Point defects in crystals that contain cadmium: gap between filled and empty levels, defect formation energy and outward shift of the neighbours

The table contains 7 point defects in crystals that contain cadmium together with their gap between filled and empty levels, defect formation energy and outward shift of the neighbours, which were calculated with HSE06 in the unnamed code.

```
crystal	crystal structure	defect	gap between filled and empty levels (eV)	defect formation energy (eV)	mean outward shift of neighbours (Å)
Al4CdP4Se	R3m	P vacancy (site 2 of 4), cell of 39 atoms	0.000	4.492	-0.14
Zn3CdHg3Te7	R3m	Hg-on-Zn antisite (site 2 of 3), cell of 42 atoms	0.660	0.597	0.13
ZnCd4Te4Se	I-4m2	Te-on-Cd antisite (next to 2 Se and 2 Te), cell of 30 atoms	0.718	3.080	0.14
Mg3Cd3Te2S4	Pm	Cd-on-Mg antisite (site 1 of 3), cell of 48 atoms	1.801	1.315	0.08
Zn3Cd4SeS6	R3m	S vacancy (site 6 of 6), cell of 41 atoms	1.851	2.927	-0.31
Ga4CdO7	C2/c	Ga vacancy (site 2 of 2), cell of 23 atoms	2.479	10.062	0.21
CdSiSnO5	C2/c	Si-on-Sn antisite, cell of 48 atoms	3.912	-2.329	-0.22
```

The Si-on-Sn antisite in CdSiSnO5 had the largest gap between filled and empty levels of all the crystals, 3.912 eV, whereas the gap between filled and empty levels of the P vacancy in Al4CdP4Se was the smallest, 0.000 eV. No clear relation between gap between filled and empty levels and defect formation energy could be seen in this table. Splitting the table into the 3 crystals that contain selenium and the rest gave a mean gap between filled and empty levels of 0.856 eV for the first group and 2.213 eV for the second. Only neutral defects were considered, with energies given relative to exchanging atoms with the pure elements.